For 14 crystals of space group R-3m that contain indium, the table reports the band gaps, computed at the LDA level in Quantum ESPRESSO. All calculations start from structures previously relaxed with PBEsol. Mean atomic masses are included for reference. They follow from the formula of each crystal. It should be kept in mind that LDA generally gives band gaps below the measured ones.

| crystal | band gap (eV) | mean atomic mass (u) |
|---|---|---|
| InAlN2 | 1.80 | 42.45 |
| Sc4InN5 | 0.36 | 36.47 |
| ScInN2 | 1.78 | 46.95 |
| In | 0.00 | 114.82 |
| InCuO2 | 0.37 | 52.59 |
| TaInO2 | 0.00 | 81.94 |
| NbInO2 | 0.00 | 59.93 |
| YScIn2N4 | 0.97 | 52.44 |
| K4TaInCl12 | 1.65 | 48.75 |
| GaInN2 | 0.38 | 53.14 |
| InAgO2 | 0.25 | 63.67 |
| Zn2Al3InO8 | 2.75 | 32.47 |
| InWO2 | 0.00 | 82.66 |
| InTlS2 | 0.32 | 95.83 |

As a tendency, the band gap is smaller for crystals whose mean atomic mass is higher. InTlS2 and NbInO2 run against the tendency: with a mean atomic mass of 95.83 u against 59.93 u, InTlS2 has the higher mean atomic mass, whereas its band gap, 0.32 eV against 0.00 eV, is larger.